We calculated the outward shift of the neighbours and maximum shift of a host atom of 6 carbon vacancies in crystals that contain oxygen with PBE in the unnamed plane-wave code, and the table collects the results.

| crystal | crystal structure | defect | mean outward shift of neighbours (Å) | max. shift of a host atom (Å) |
|---|---|---|---|---|
| HgSnCO | R3m | C vacancy, cell of 63 atoms | 0.0 | 0.15 |
| In2CO | R3m | C vacancy, cell of 27 atoms | 0.0 | 0.22 |
| CoCO3 | R-3c | C vacancy, cell of 39 atoms | 0.3 | 0.36 |
| V3Al3C4O4 | Pm | C vacancy (site 2 of 4), cell of 27 atoms | 0.1 | 0.40 |
| FeAgC2O6 | R-3 | C vacancy, cell of 29 atoms | 0.4 | 0.47 |
| MnCO3 | R-3c | C vacancy, cell of 39 atoms | 0.4 | 0.50 |

The maximum shift of a host atom ranges from 0.15 Å for the C vacancy in HgSnCO to 0.50 Å for the C vacancy in MnCO3. Crystals with a larger maximum shift of a host atom mostly have a larger outward shift of the neighbours as well. For the C vacancy in V3Al3C4O4 and the C vacancy in CoCO3, the maximum shift of a host atom is 0.40 Å and 0.36 Å, and the outward shift of the neighbours is 0.1 Å and 0.3 Å. Here the crystal with the larger maximum shift of a host atom has the smaller outward shift of the neighbours, against the tendency.